**Results for minimum direct gap, longitudinal speed of sound and elastic constant C33 of crystals of space group P3m1**

This table contains 9 crystals of space group P3m1. Their minimum direct gap, longitudinal speed of sound and elastic constant C33 were computed in VASP with PBEsol.

```json
[
  {"crystal": "Mg3Te2S", "minimum direct gap (eV)": 1.60, "longitudinal speed of sound (km/s)": 4.14, "C33 (GPa)": 70.59},
  {"crystal": "Ga3AsP2", "minimum direct gap (eV)": 1.19, "longitudinal speed of sound (km/s)": 5.65, "C33 (GPa)": 164.49},
  {"crystal": "BeCd2Te3", "minimum direct gap (eV)": 1.10, "longitudinal speed of sound (km/s)": 3.46, "C33 (GPa)": 90.20},
  {"crystal": "AgGaS2", "minimum direct gap (eV)": 1.08, "longitudinal speed of sound (km/s)": 4.67, "C33 (GPa)": 194.07},
  {"crystal": "ZnBeCdSe3", "minimum direct gap (eV)": 1.07, "longitudinal speed of sound (km/s)": 4.27, "C33 (GPa)": 129.07},
  {"crystal": "GaIn2AsP2", "minimum direct gap (eV)": 0.35, "longitudinal speed of sound (km/s)": 4.73, "C33 (GPa)": 130.95},
  {"crystal": "MgHg2S3", "minimum direct gap (eV)": 0.21, "longitudinal speed of sound (km/s)": 3.70, "C33 (GPa)": 88.28},
  {"crystal": "MgGeN2", "minimum direct gap (eV)": 0.19, "longitudinal speed of sound (km/s)": 7.36, "C33 (GPa)": 281.25},
  {"crystal": "Zn6TeS5", "minimum direct gap (eV)": 0.16, "longitudinal speed of sound (km/s)": 4.99, "C33 (GPa)": 135.33}
]
```

The lowest longitudinal speed of sound was calculated for BeCd2Te3 and the highest for MgGeN2, with values of 3.46 km/s and 7.36 km/s respectively. Crystals with a higher elastic constant C33 tend to have a higher longitudinal speed of sound as well. This tendency is not followed by BeCd2Te3 and Mg3Te2S. Although BeCd2Te3 has the higher elastic constant C33 (90.20 GPa, compared with 70.59 GPa for Mg3Te2S), its longitudinal speed of sound of 3.46 km/s is lower than the 4.14 km/s of Mg3Te2S.